The calculations covered 11 crystals that contain indium. They were done in UPET 0.3.1 with PET-OMAD-S. The table records the maximum zone-centre phonon frequency without LO shift, volume per atom and transverse speed of sound for each.

| crystal | structure | max. phonon at Γ, no LO shift (cm⁻¹) | volume per atom (Å³) | transverse speed of sound (km/s) |
|---|---|---|---|---|
| YSc4InN6 | Cm | 627 | 11.899 | 4.830 |
| ScInN2 | P3m1 | 574 | 14.514 | 2.977 |
| In3BAs2P2 | Pmm2 | 575 | 22.487 | 2.526 |
| LiIn2Ru | Heusler | 342 | 16.604 | 2.260 |
| In4As2PN | Pm | 476 | 23.875 | 2.211 |
| LiIn2CuS4 | I-4 | 390 | 21.469 | 2.193 |
| Ga3InSb3P | R3m | 299 | 27.612 | 2.171 |
| In4SbAs2P | P-42m | 286 | 29.008 | 2.112 |
| InCuTeS | R3m | 269 | 25.565 | 1.638 |
| In3BiTe4Se2 | Imm2 | 136 | 28.368 | 1.362 |
| KInBr2 | P-3m1 | 128 | 34.961 | 1.232 |

A higher transverse speed of sound generally went with a higher maximum zone-centre phonon frequency without LO shift. This was a tendency, not a strict rule. An exception appeared with ScInN2. Its transverse speed of sound of 2.977 km/s exceeded the 2.526 km/s of In3BAs2P2. Its maximum zone-centre phonon frequency without LO shift of 574 cm⁻¹ was nonetheless lower than that of In3BAs2P2, which was 575 cm⁻¹.